This table gives calculated distance to the site's neighbours and change in volume per atom for 14 point defects in crystals that contain aluminium. The calculations used MACE-MPA-0 and were run in MACE.

| crystal | crystal structure | defect | mean distance to neighbours (Å) | change in volume (%) |
|---|---|---|---|---|
| Al4RuMo | Cmmm | Ga-doped, cell of 36 atoms | 2.85 | 0.024 |
| AlAs | wurtzite | 25% Pb | 2.83 | 10.654 |
| Ti2Al5 | R-3m | 20% Si | 2.78 | -2.823 |
| AlCu | C2/m | 6.67% Ga | 2.70 | 0.154 |
| AlGa3As2P2 | Pmm2 | 8.33% Cd | 2.58 | 1.654 |
| AlIn2AsP2 | I-4m2 | Si-doped, cell of 30 atoms | 2.57 | -0.355 |
| AlInAs2 | P-4m2 | 12.5% Si | 2.52 | 0.126 |
| Al3Cu2 | P-3m1 | Ga-doped, cell of 30 atoms | 2.51 | 0.175 |
| Al3In3As5P | P3m1 | Fe-doped, cell of 36 atoms | 2.46 | -0.325 |
| AlGa2As3 | I-4m2 | 6.67% Ge, −1.2% biaxial strain in the (001) plane | 2.45 | 0.408 |
| YSc3Al2N6 | Cm | 5.56% C | 2.28 | 0.578 |
| Mn2AlB2 | Cmmm | Br-doped, cell of 25 atoms | 2.24 | 17.601 |
| YAlN2 | P3m1 | 5.56% C | 2.23 | 0.947 |
| Ti3VAl2C2 | P3m1 | 12.5% N | 2.06 | -0.409 |

Of all entries, Br-doped Mn2AlB2 has the largest change in volume per atom (17.601 %) and Ti2Al5 with 20% Si the smallest change in volume per atom (-2.823 %). The distance to the site's neighbours and the change in volume per atom show no clear relation in this table. Ga-doped Al4RuMo and AlAs with 25% Pb are almost level in distance to the site's neighbours, at 2.85 Å and 2.83 Å. In change in volume per atom they are well apart, at 0.024 % and 10.654 %.